Listed here are 7 crystals of three elements with their band gap and effective electron mass. The values were calculated with SCAN, using GPAW. All structures used here had first been relaxed with PBE. The column of mean atomic mass is fixed by the formula of each crystal and is not a computed result.

| crystal | structure | mean atomic mass (u) | band gap (eV) | electron mass (mₑ) |
|---|---|---|---|---|
| SrMg2Bi2 | P-3m1 | 111 | 0.67 | 0.046 |
| AlIn5P6 | P3m1 | 66 | 1.06 | 0.084 |
| HfGeO4 | P-4m2 | 53 | 1.32 | 0.266 |
| SrMg2As2 | P-3m1 | 57 | 1.75 | 0.375 |
| HfSnO4 | Cmmm | 60 | 2.74 | 0.338 |
| SnSiO4 | P6_3mc | 35 | 3.47 | 0.487 |
| Rb2ZrF6 | P-3m1 | 42 | 7.50 | 3.520 |

- As a rule, though not without exceptions, the crystals whose band gap is larger also have the larger effective electron mass.
- Compared with SrMg2As2, HfSnO4 has the larger band gap (2.74 eV against 1.75 eV) and yet the smaller effective electron mass (0.338 mₑ against 0.375 mₑ).
- No crystal in the table exceeds the band gap of Rb2ZrF6, which is 7.50 eV, and none falls below that of SrMg2Bi2, which is 0.67 eV.